For 10 point defects in crystals that contain nickel, change in volume per atom and distance to the site's neighbours were computed at the PET-OMat-S level using UPET and are summarized in the table.

```
crystal	crystal structure	defect	change in volume (%)	mean distance to neighbours (Å)
FeNi	P4/mmm	6.25% Cr	-0.022	2.509
Sr2NiWO6	I4/m	8.33% N	0.469	1.986
Ni2Ge	P6_3/mmc	As-doped, cell of 36 atoms	0.271	2.541
ZrNi2	cubic Laves	25% Sc	-0.465	2.905
NiRhAs	P4/nmm	25% Zn	-0.394	2.515
Mn6Ni16Ge7	Fm-3m	Si-doped, cell of 29 atoms	-1.038	2.279
FeCo4Ni3	P3m1	6.25% Ga	1.513	2.517
Co2NiRh	Pmm2	25% Ru	3.392	2.581
V2CoNiSi2	P-4m2	Ta-doped, cell of 24 atoms	1.625	2.621
Ba6Ni5O15	R32	Ag-doped, cell of 26 atoms	3.038	2.043
```

The distance to the site's neighbours of ZrNi2 with 25% Sc, 2.905 Å, is the maximum of the set. The minimum, 1.986 Å, belongs to Sr2NiWO6 with 8.33% N. Distance to the site's neighbours and change in volume per atom show no systematic correlation here. Distance to the site's neighbours is almost the same for NiRhAs with 25% Zn and FeCo4Ni3 with 6.25% Ga (2.515 Å, 2.517 Å), whereas their change in volume per atom values are -0.394 % and 1.513 %.